**Results for crystals of space group R-3: minimum direct gap, Debye temperature and density**

The following table gives the minimum direct gap, Debye temperature and density for 8 crystals of space group R-3. The values are results of PBEsol calculations run in GPAW. Mean atomic masses are also listed. They follow from the formula of each crystal rather than from the calculations.

```
crystal,minimum direct gap (eV),mean atomic mass (u),elastic Debye temperature (K),density (g/cm³)
LiNbS3,1.07,39,329.37,3.429
HfZnO3,4.18,58,336.46,8.443
Y2ScAlO6,4.40,35,580.72,5.102
ZrCu2WO6,0.51,50,395.84,7.423
CaMgSi2O6,5.24,22,723.92,3.193
MgTiSe3,0.57,62,286.14,4.736
GePbB2O6,4.22,40,464.67,5.982
MgTiS3,1.10,34,425.22,2.983
```

Of all crystals listed, CaMgSi2O6 shows the highest Debye temperature (723.92 K). At the other end of the range stands MgTiSe3, with 286.14 K. Crystals with a larger minimum direct gap tend to have a higher Debye temperature as well, although the relation is not strict. A counterexample is provided by LiNbS3 and ZrCu2WO6. The former has the larger minimum direct gap, 1.07 eV as opposed to 0.51 eV, but the lower Debye temperature, 329.37 K as opposed to 395.84 K.